## Computed values of formation energy and volume per atom for crystals of space group R-3 that contain indium

For 11 crystals of space group R-3 that contain indium, the formation energy and volume per atom were obtained from PBE calculations carried out with VASP 6.6.1, and the results are collected in the following table. Unlike the other columns, the mean atomic mass is determined by the formula alone and was not calculated.

```json
[
  {"crystal": "Al3InO6", "formation energy (eV/atom)": -2.58, "mean atomic mass (u)": 29.2, "volume per atom (Å³)": 9.8},
  {"crystal": "AlInO3", "formation energy (eV/atom)": -2.24, "mean atomic mass (u)": 38.0, "volume per atom (Å³)": 10.9},
  {"crystal": "ScGaIn2O6", "formation energy (eV/atom)": -2.08, "mean atomic mass (u)": 44.0, "volume per atom (Å³)": 12.1},
  {"crystal": "GaInO3", "formation energy (eV/atom)": -1.67, "mean atomic mass (u)": 46.5, "volume per atom (Å³)": 11.6},
  {"crystal": "GaIn3O6", "formation energy (eV/atom)": -1.60, "mean atomic mass (u)": 51.0, "volume per atom (Å³)": 13.0},
  {"crystal": "In2O3", "formation energy (eV/atom)": -1.50, "mean atomic mass (u)": 55.5, "volume per atom (Å³)": 14.0},
  {"crystal": "ZnIn2GeO6", "formation energy (eV/atom)": -1.47, "mean atomic mass (u)": 46.4, "volume per atom (Å³)": 11.6},
  {"crystal": "GaInS3", "formation energy (eV/atom)": -0.49, "mean atomic mass (u)": 56.1, "volume per atom (Å³)": 20.8},
  {"crystal": "GaInSe3", "formation energy (eV/atom)": -0.42, "mean atomic mass (u)": 84.3, "volume per atom (Å³)": 24.5},
  {"crystal": "Y12Cr6In", "formation energy (eV/atom)": 0.19, "mean atomic mass (u)": 78.6, "volume per atom (Å³)": 26.3},
  {"crystal": "Dy2Mn14In3", "formation energy (eV/atom)": 0.21, "mean atomic mass (u)": 75.7, "volume per atom (Å³)": 16.1}
]
```

A larger volume per atom is usually accompanied by a higher mean atomic mass in this table. Not every crystal fits. ScGaIn2O6 has a larger volume per atom than GaInO3 (12.1 Å³ against 11.6 Å³), but a lower mean atomic mass (44.0 u against 46.5 u). The sequence GaInO3 11.6 Å³, GaInS3 20.8 Å³, GaInSe3 24.5 Å³ shows the volume per atom growing with each step down the group. The 7 crystals that contain oxygen have a mean volume per atom of 11.9 Å³, compared with 21.9 Å³ for the others.